Computed ionisation energy, electron affinity and band gap for films that contain indium

For 15 films that contain indium, we calculated the ionisation energy, electron affinity and band gap with PBEsol, using SIESTA 5.4.2, and the results are collected in the table below. All structures had previously been relaxed with r2SCAN, a different method from the one used for the properties.

| crystal | crystal structure | film | ionisation energy (eV) | electron affinity (eV) | band gap (eV) |
|---|---|---|---|---|---|
| ScInN2(11-20) | P3m1 | 3.6 Å | 4.25 | 2.519 | 1.73 |
| Sc2AlIn3N6(010) | C2/m | 14.4 Å | 3.68 | 3.242 | 0.44 |
| Al2In2P3N(11-20) | P3m1 | 3.8 Å | 5.47 | 3.357 | 2.11 |
| In3AsP2(11-20) | P3m1 | 4.2 Å | 5.24 | 3.438 | 1.80 |
| GaIn4As5(11-20) | R3m | 4.2 Å | 5.17 | 3.491 | 1.68 |
| AlGaInAs3(11-20) | P3m1 | 4.2 Å | 5.36 | 3.534 | 1.82 |
| AlInSbP(11-20) | R3m | 4.3 Å | 5.26 | 3.545 | 1.72 |
| GaInP2(11-20) | R3m | 8.0 Å | 5.20 | 3.871 | 1.33 |
| AlGaIn2P4(010) | Cm | 8.0 Å | 5.34 | 4.005 | 1.34 |
| TaInO4(001) | P2/c | 5.2 Å | 6.76 | 4.125 | 2.63 |
| InAlN2(11-20) | R3m | 5.0 Å | 4.79 | 4.309 | 0.48 |
| AlGaIn4N6(010) | Cm | 15.3 Å | 5.07 | 4.361 | 0.71 |
| Ga2In3Sb2As3(11-20) | R3m | 6.5 Å | 4.80 | 4.452 | 0.35 |
| InAgSe2(110) | I-42d | 10.9 Å | 5.58 | 4.526 | 1.06 |
| InN(10-10) | wurtzite | 12.3 Å | 5.05 | 4.752 | 0.30 |

As a rule, though not without exceptions, a larger band gap goes along with a higher ionisation energy in this set. The trend does not hold for ScInN2(11-20) and InAgSe2(110). Although the band gap of ScInN2(11-20), 1.73 eV, is larger than that of InAgSe2(110), 1.06 eV, its ionisation energy is lower, at 4.25 eV against 5.58 eV. The values of the band gap span from 0.30 eV, found for InN(10-10), to 2.63 eV, found for TaInO4(001).